### Substitution energy and maximum gap near the Fermi level for a set of chlorine-doped crystals that contain sulfur

The substitution energy and maximum gap near the Fermi level in this table were calculated for 11 chlorine-doped crystals that contain sulfur with PBE+D3(BJ). The calculations were run in GPAW.

```
crystal     crystal structure                                                                defect  substitution energy (eV)  max. gap near the Fermi level (eV)
Sn2SeS3                  P2/m                                            Cl-doped, cell of 24 atoms                    −0.610                               1.003
In4TeSeS2                P3m1                                            Cl-doped, cell of 32 atoms                    −0.477                               0.377
ZrHf2S6                 P-3m1                                            Cl-doped, cell of 36 atoms                    −0.295                               0.677
Bi4Te3S3                  R3m                                            Cl-doped, cell of 30 atoms                    −0.124                               0.310
ZrSnS4                  P-3m1                                            Cl-doped, cell of 36 atoms                    −0.109                               0.629
PtSn2Se4S2                 Cm                                            Cl-doped, cell of 27 atoms                     0.170                               0.281
Sb4Se3SI4                  Pm                                            Cl-doped, cell of 24 atoms                     0.285                               1.275
Mo4Se7S                  P3m1                                            Cl-doped, cell of 36 atoms                     0.648                               0.588
Mo2Se3S                Pmn2_1                                            Cl-doped, cell of 24 atoms                     0.682                               0.556
MoS2                 P6_3/mmc  Cl-doped, +1.5% biaxial strain in the (0001) plane, cell of 24 atoms                     1.193                               0.419
W4Se3S5                  P3m1                                            Cl-doped, cell of 36 atoms                     1.650                               0.329
```

At 1.275 eV, the maximum gap near the Fermi level of Cl-doped Sb4Se3SI4 is the largest listed here. The smallest value, 0.281 eV, is that of Cl-doped PtSn2Se4S2. No clear connection between the substitution energy and the maximum gap near the Fermi level can be seen among these crystals.

Defect energies are for neutral defects, with atoms exchanged with the pure elements.